### Minimum direct gaps of crystals that contain niobium: calculated values

The minimum direct gaps of 10 crystals that contain niobium were obtained from PBE0@PBE calculations performed with GPAW and are collected in the table. All structures had been relaxed previously, using PBEsol. The mean atomic mass was determined from the formula of each crystal, not from the calculations.

| crystal | structure | minimum direct gap (eV) | mean atomic mass (u) |
|---|---|---|---|
| K3NbO8 | I-42m | 6.012 | 28.18 |
| LiNbO3 | R-3 | 6.631 | 29.57 |
| LiNbBr6 | R-3 | 3.333 | 72.41 |
| KCaHfNbO6 | F-43m | 5.101 | 44.66 |
| LiNb2HO6 | R3 | 5.809 | 28.98 |
| Li4TaNb2BiO12 | R3 | 4.434 | 39.77 |
| LiNbO3 | R3c | 6.175 | 29.57 |
| LuNbO4 | P-4m2 | 5.197 | 55.31 |
| NaNbO3 | Amm2 | 5.484 | 32.78 |
| LiNbS2 | P6_3/mmc | 2.769 | 40.99 |

The mean atomic mass and the minimum direct gap are found to change in opposite directions in most cases. Not every pair fits. For LiNbO3 (R-3) the mean atomic mass is 29.57 u and the minimum direct gap is 6.631 eV. For K3NbO8 they are 28.18 u and 6.012 eV. The minimum direct gap of LiNbO3 (R-3) is larger, although its mean atomic mass is higher. The extremes of the minimum direct gap are given by LiNbO3 (R-3) with 6.631 eV at the upper end and by LiNbS2 with 2.769 eV at the lower end.